The table below gives the elastic constant C12 and Debye temperature of 15 crystals that contain beryllium, calculated with PET-OMat-S in UPET. It is worth remembering that these calculations do not settle whether the crystals can be made. Several of them may exist only on paper.

```
crystal        structure  C12 (GPa)  elastic Debye temperature (K)
Be5Hg2TeS6           R3m      38.25                          324.4
BePd           CsCl type     143.74                          399.7
Mg2Be2TeSe3          R3m      29.86                          281.5
BeCuS2             P-4m2      46.85                          386.6
ZnBe6Ni             R-3m      73.74                          604.7
BeSe         zinc blende      48.32                          452.0
Be2AlGaIr4          R-3m     160.18                          394.8
ZnBeS2            P6_3mc      50.15                          469.1
BeTe         zinc blende      36.44                          326.7
BeGeAs2            I-42d      45.14                          387.5
Be2GeSnAs4           I-4      42.84                          347.5
Be3Cd3TeS5          P3m1      40.77                          248.2
Zn4BeSe5           I-4m2      25.20                          291.4
BeS          zinc blende      61.44                          709.7
Be4CdTe5           I-4m2      17.86                          271.4
```

- A higher elastic constant C12 usually goes with a higher Debye temperature in this table. This is a tendency, and it has exceptions.
- Be2AlGaIr4 and ZnBeS2 run against this: Be2AlGaIr4 has the higher elastic constant C12 (160.18 GPa against 50.15 GPa), yet its Debye temperature is lower (394.8 K against 469.1 K).
- Another pair that goes against the trend is Be3Cd3TeS5 and Zn4BeSe5. The elastic constant C12 of Be3Cd3TeS5 is higher, 40.77 GPa versus 25.20 GPa, but its Debye temperature of 248.2 K is lower than the 291.4 K of Zn4BeSe5.